PBEsol calculations in VASP 6.6.1 gave the maximum gap near the Fermi level and substitution energy listed here for 9 point defects in crystals that contain tin.

```
crystal    crystal structure                                                               defect  max. gap near the Fermi level (eV)  substitution energy (eV)
Sr2HfSnO6               I4/m                                           Pb-doped, cell of 40 atoms                                2.95                       3.0
Zn2Sn3O8              P6_3mc                                           In-doped, cell of 26 atoms                                1.10                       0.0
GeSn3O8                 Immm                                           Ga-doped, cell of 24 atoms                                1.14                       1.5
SnSiO4                  P2_1                                           Cl-doped, cell of 24 atoms                                2.71                       3.8
Si3SnC4                 P3m1  N-doped, −1.5% biaxial strain in the (0001) plane, cell of 32 atoms                                0.28                      -0.3
Si2GeSnO8                 P1                                           Al-doped, cell of 24 atoms                                3.00                       2.7
SiSnC2                  P3m1                                           Sb-doped, cell of 36 atoms                                0.79                       1.5
CdSnO3                  Pnma                                           Ga-doped, cell of 40 atoms                                0.68                      -0.4
NaSnN                 P6_3mc                                           Sb-doped, cell of 24 atoms                                0.85                       1.0
```

The maximum gap near the Fermi level ranged from 0.28 eV for N-doped Si3SnC4 to 3.00 eV for Al-doped Si2GeSnO8. In most pairs of crystals, the one with the larger maximum gap near the Fermi level also had the higher substitution energy. In-doped Zn2Sn3O8 and Sb-doped SiSnC2 did not fit the tendency. In-doped Zn2Sn3O8 had the larger maximum gap near the Fermi level, 1.10 eV against 0.79 eV, and still the lower substitution energy, 0.0 eV against 1.5 eV. The 6 crystals that contain oxygen had a mean maximum gap near the Fermi level of 1.93 eV, the others one of 0.64 eV. Each defect was neutral, and its energy was calculated for exchange of atoms with the pure elements.